Computed electron affinity, ionisation energy and band gap of films with (11-20) faces

This table gives calculated values of the electron affinity, ionisation energy and band gap for 7 films with (11-20) faces. All values come from MS2 calculations run in GPAW. Before these calculations, the structures had been relaxed with another method, PBE.

<table>
<tr><th>crystal</th><th>crystal structure</th><th>film</th><th>electron affinity (eV)</th><th>ionisation energy (eV)</th><th>band gap (eV)</th></tr>
<tr><td>SrGa2H2(11-20)</td><td>P-3m1</td><td>4.4 Å</td><td>3.1</td><td>3.501</td><td>0.4</td></tr>
<tr><td>GaAuTeS(11-20)</td><td>R3m</td><td>8.5 Å</td><td>4.2</td><td>5.411</td><td>1.3</td></tr>
<tr><td>GaP(11-20)</td><td>wurtzite</td><td>5.8 Å</td><td>4.5</td><td>5.914</td><td>1.4</td></tr>
<tr><td>Cd2HgSeS2(11-20)</td><td>P3m1</td><td>8.6 Å</td><td>4.5</td><td>5.942</td><td>1.4</td></tr>
<tr><td>LiGaSe2(11-20)</td><td>R3m</td><td>6.1 Å</td><td>4.2</td><td>6.076</td><td>1.8</td></tr>
<tr><td>AlAs(11-20)</td><td>wurtzite</td><td>12.1 Å</td><td>3.8</td><td>5.662</td><td>1.9</td></tr>
<tr><td>Li4IN(11-20)</td><td>R-3m</td><td>5.8 Å</td><td>1.7</td><td>3.696</td><td>2.0</td></tr>
</table>

On the whole, the electron affinity rises with the ionisation energy: where the ionisation energy is higher, the electron affinity is mostly larger too. One exception is LiGaSe2(11-20), whose ionisation energy of 6.076 eV is higher than the 5.914 eV of GaP(11-20), whilst its electron affinity, 4.2 eV, is smaller than 4.5 eV.